## Calculated electron affinity, mean nearest-neighbour distance and ionisation energy for films with (10-10) faces

For 10 films with (10-10) faces, the electron affinity, mean nearest-neighbour distance and ionisation energy were calculated with PBE+D3(BJ) using CP2K, and the results are given below.

| crystal | crystal structure | film | electron affinity (eV) | mean nearest-neighbour distance (Å) | ionisation energy (eV) |
|---|---|---|---|---|---|
| CdSe(10-10) | wurtzite | 11.2 Å | 4.46 | 2.6218 | 5.66 |
| CdS(10-10) | wurtzite | 7.1 Å | 4.27 | 2.4872 | 5.92 |
| Al4SbAs3(10-10) | – | 14 Å, Sb at the surface | 3.74 | 2.4714 | 4.43 |
| AlGa2In3As3P3(10-10) | P31m | 18.5 Å | 3.92 | 2.4593 | 4.64 |
| AlAs(10-10) | – | 14 Å, As at the surface | 3.90 | 2.4343 | 5.41 |
| Al4As3P(10-10) | – | 14 Å, P at the surface | 4.05 | 2.3975 | 5.69 |
| LiCl(10-10) | wurtzite | 10.2 Å | 1.81 | 2.2947 | 7.66 |
| Al4As3N(10-10) | – | 14 Å, N at the surface | 3.91 | 2.2539 | 4.88 |
| ZnO(10-10) | wurtzite | 11.2 Å | 4.92 | 1.9403 | 5.85 |
| Al2GaB3P3N3(10-10) | P31m | 4.8 Å | 4.01 | 1.6900 | 5.59 |

In these results, mean nearest-neighbour distance and ionisation energy did not appear to be related in any clear way. CdS(10-10) and Al4SbAs3(10-10) had nearly the same mean nearest-neighbour distance (2.4872 Å and 2.4714 Å), but their ionisation energy differed clearly (5.92 eV against 4.43 eV).